For 16 crystals that contain vanadium I have computed the shear modulus, bulk modulus and maximum zone-centre phonon frequency without LO shift with PET-OMat-S, using UPET 0.3.1. The results are collected in the table below.

| crystal | structure | shear modulus (GPa) | bulk modulus (GPa) | max. phonon at Γ, no LO shift (cm⁻¹) |
|---|---|---|---|---|
| TaV5N6 | P-6m2 | 243.94 | 344.71 | 660.1 |
| Nb3V2N5 | Amm2 | 219.46 | 318.52 | 613.5 |
| VWCN | P2/m | 170.97 | 337.85 | 795.1 |
| ZrV2C3 | I4/mmm | 155.42 | 240.41 | 702.8 |
| Ti2Ta2VN5 | I4mm | 129.56 | 286.08 | 655.3 |
| TiVMoC2 | R3m | 117.18 | 225.33 | 671.2 |
| VFeNi6 | Fm-3m | 95.51 | 195.62 | 289.6 |
| HfVAsP | Imm2 | 66.91 | 134.93 | 341.4 |
| ZrTiVSi3 | Amm2 | 66.20 | 130.25 | 373.2 |
| V3Co3Si2GeSn | Pm | 58.37 | 137.89 | 441.5 |
| VCu2 | Immm | 55.83 | 160.46 | 262.8 |
| V6SnSb | Pm-3 | 46.83 | 153.22 | 256.2 |
| ScVAlAs | Pm | 46.47 | 97.03 | 387.2 |
| TiTaV2Si4 | Pmm2 | 43.86 | 158.90 | 425.0 |
| Li2V3MnO8 | R3m | 33.53 | 113.39 | 628.5 |
| ZrHf2V | Imm2 | 22.08 | 96.99 | 197.6 |

The shear modulus ranges from 22.08 GPa for ZrHf2V to 243.94 GPa for TaV5N6. A higher bulk modulus goes, in most cases, with a higher shear modulus.

A counterexample: TiTaV2Si4 (bulk modulus 158.90 GPa, shear modulus 43.86 GPa) and ZrTiVSi3 (bulk modulus 130.25 GPa, shear modulus 66.20 GPa). The bulk modulus of TiTaV2Si4 is higher, yet its shear modulus is lower. I find another exception in VCu2 and HfVAsP. With a bulk modulus of 160.46 GPa, VCu2 exceeds HfVAsP (134.93 GPa), but the shear modulus of VCu2, 55.83 GPa, is lower than the 66.91 GPa found for HfVAsP. The 4 crystals that contain nitrogen have a mean shear modulus of 190.98 GPa, the others one of 67.35 GPa.